## A table of band gap and mean nearest-neighbour distance for sheets that contain gallium

For 11 sheets that contain gallium I computed the band gap and mean nearest-neighbour distance with r2SCAN in VASP 6.6.1. The table gives the results.

| crystal | band gap (eV) | mean nearest-neighbour distance (Å) |
|---|---|---|
| NbGaSe2O2 | 1.309 | 2.08 |
| VGaGeC | 0.000 | 2.24 |
| AlGaSeS | 2.221 | 2.37 |
| Ga2In2SeS3 | 2.299 | 2.39 |
| Ga4Se3S | 2.480 | 2.41 |
| Ga3Au3Te2Se4 | 0.000 | 2.47 |
| Al2GaIn3Se6 | 2.329 | 2.50 |
| CrGaBr6 | 2.306 | 2.51 |
| GaSb | 0.000 | 2.54 |
| GaIn5Te3Se3 | 1.812 | 2.64 |
| GaSnBiTe4 | 0.000 | 2.99 |

The band gap and the mean nearest-neighbour distance do not appear to be related in any clear way here.